The density, band gap and volume per atom of crystals that contain oxygen as calculated

Calculations with r2SCAN+D4 in VASP supply the density, band gap and volume per atom of 12 crystals that contain oxygen, and the table collects the results. The mean atomic mass requires no calculation of the crystal at all, since it follows from the formula.

\begin{tabular}{lrrrrr}
\hline
crystal & structure & density (g/cm³) & band gap (eV) & volume per atom (Å³) & mean atomic mass (u) \\
\hline
SiO2 & P4\_12\_12 & 2.42 & 6.43 & 13.726 & 20.0 \\
Al4CO4 & Cmc2\_1 & 2.77 & 4.38 & 12.265 & 20.4 \\
NaCdCO3F & P-6m2 & 3.91 & 2.93 & 13.012 & 30.6 \\
K2O & antifluorite & 2.44 & 2.28 & 21.349 & 31.4 \\
MgZn3O4 & Pmc2\_1 & 5.02 & 1.79 & 11.760 & 35.6 \\
AgBO2 & I-42d & 6.82 & 1.70 & 9.177 & 37.7 \\
GaAgO2 & R-3m & 7.31 & 1.10 & 11.899 & 52.4 \\
BaLaAgTeO6 & F-43m & 6.98 & 0.78 & 14.464 & 60.8 \\
InSb2BrO4 & P4/mmm & 6.69 & 1.23 & 15.580 & 62.8 \\
CdO & P4\_2/mnm & 6.26 & 0.17 & 17.021 & 64.2 \\
La2O3 & P-3m1 & 6.66 & 4.24 & 16.242 & 65.2 \\
CsKBi2O6 & Fm-3m & 7.34 & 0.00 & 15.520 & 68.6 \\
\hline
\end{tabular}

The two ends of the table in band gap are SiO2, with 6.43 eV, and CsKBi2O6, with 0.00 eV, the former having the largest band gap and the latter the smallest band gap. As a tendency, the crystals whose density is higher show a smaller band gap, even if a few do not fit. A counterexample is provided by AgBO2, whose density of 6.82 g/cm³ is higher than the 6.26 g/cm³ of CdO, while its band gap (1.70 eV) is nevertheless larger than the 0.17 eV of CdO. The same reversal appears when La2O3 is compared with K2O. The density of La2O3, 6.66 g/cm³, is higher than that of K2O, 2.44 g/cm³, whereas the band gap of La2O3 is larger, at 4.24 eV against 2.28 eV. A close similarity in density does not guarantee one in band gap. InSb2BrO4 (6.69 g/cm³) and La2O3 (6.66 g/cm³) are a case in point, with a band gap of 1.23 eV and 4.24 eV.